Worked example with crystals of three elements and their volume per atom and formation energy

We calculated the volume per atom and formation energy for 16 crystals of three elements and collected the results in the table below. The method was PBEsol, and the program was VASP. The mean atomic mass in the table was not a result of the calculations. It followed directly from the chemical formula.

<table>
<tr><th>crystal</th><th>structure</th><th>mean atomic mass (u)</th><th>volume per atom (Å³)</th><th>formation energy (eV/atom)</th></tr>
<tr><td>MgTiO3</td><td>R32</td><td>24</td><td>10.2</td><td>-3.0231</td></tr>
<tr><td>Al8Ge5B</td><td>R-3m</td><td>42</td><td>20.2</td><td>0.2133</td></tr>
<tr><td>SrZr3O6</td><td>P4/mmm</td><td>46</td><td>13.7</td><td>-2.7936</td></tr>
<tr><td>Sr2MoO4</td><td>I4/mmm</td><td>48</td><td>13.8</td><td>-2.6209</td></tr>
<tr><td>BeHgS2</td><td>P4/mmm</td><td>68</td><td>17.2</td><td>-0.0329</td></tr>
<tr><td>Cs7KF8</td><td>Fm-3m</td><td>70</td><td>25.5</td><td>-2.6682</td></tr>
<tr><td>Ta2VN3</td><td>P-62m</td><td>76</td><td>10.7</td><td>-1.3210</td></tr>
<tr><td>La2Zn6Ge3</td><td>P-62m</td><td>81</td><td>18.6</td><td>-0.4765</td></tr>
<tr><td>LiGaTe2</td><td>R3m</td><td>83</td><td>29.0</td><td>-0.4860</td></tr>
<tr><td>In2PBr</td><td>Ima2</td><td>85</td><td>26.7</td><td>-0.1957</td></tr>
<tr><td>CsCuBr3</td><td>C222_1</td><td>87</td><td>29.6</td><td>-1.0700</td></tr>
<tr><td>TaCo6W</td><td>P-6m2</td><td>90</td><td>11.3</td><td>-0.2090</td></tr>
<tr><td>LuTiGe</td><td>P4/nmm</td><td>98</td><td>19.3</td><td>-0.7496</td></tr>
<tr><td>VNiPt</td><td>Imm2</td><td>102</td><td>12.6</td><td>-0.4597</td></tr>
<tr><td>InPd2Sb</td><td>Pmn2_1</td><td>112</td><td>19.0</td><td>-0.4937</td></tr>
<tr><td>CuAg6Pt7</td><td>Amm2</td><td>148</td><td>15.4</td><td>-0.0236</td></tr>
</table>

Of all the crystals, CsCuBr3 had the largest volume per atom (29.6 Å³), while MgTiO3 had the smallest (10.2 Å³). Sorting the crystals by formation energy did not put the volume per atom in any clear order.